Table 1 lists the minimum direct gap, transverse speed of sound, Young's modulus and elastic constant C11 of 6 crystals of three elements, calculated at the PBE level with SIESTA.

```json
[
  {"crystal": "Li2HfN2 (P-3m1)", "minimum direct gap (eV)": 2.7, "transverse speed of sound (km/s)": 4.021, "Young's modulus (GPa)": 268.00, "C11 (GPa)": 358.58},
  {"crystal": "HfSO (P2_13)", "minimum direct gap (eV)": 3.5, "transverse speed of sound (km/s)": 2.677, "Young's modulus (GPa)": 153.57, "C11 (GPa)": 219.05},
  {"crystal": "TiPdSi (half-Heusler)", "minimum direct gap (eV)": 1.5, "transverse speed of sound (km/s)": 3.055, "Young's modulus (GPa)": 148.29, "C11 (GPa)": 194.93},
  {"crystal": "Zn4SeS3 (P-43m)", "minimum direct gap (eV)": 1.9, "transverse speed of sound (km/s)": 2.533, "Young's modulus (GPa)": 74.47, "C11 (GPa)": 100.41},
  {"crystal": "LiInSe2 (R-3m)", "minimum direct gap (eV)": 1.0, "transverse speed of sound (km/s)": 2.365, "Young's modulus (GPa)": 70.45, "C11 (GPa)": 96.19},
  {"crystal": "HgAl2Se4 (spinel)", "minimum direct gap (eV)": 0.7, "transverse speed of sound (km/s)": 1.961, "Young's modulus (GPa)": 59.19, "C11 (GPa)": 77.52}
]
```

Among the crystals listed, the highest transverse speed of sound is found for Li2HfN2, at 4.021 km/s, while HgAl2Se4 has the lowest, at 1.961 km/s. There is a clear tendency for the Young's modulus to be higher in crystals whose transverse speed of sound is higher. One departure from this trend involves TiPdSi and HfSO: although the transverse speed of sound of TiPdSi is higher (3.055 km/s versus 2.677 km/s), its Young's modulus, 148.29 GPa, is lower than that of HfSO, 153.57 GPa. For the 3 entries that contain selenium, the mean transverse speed of sound is 2.286 km/s, against 3.251 km/s for the others.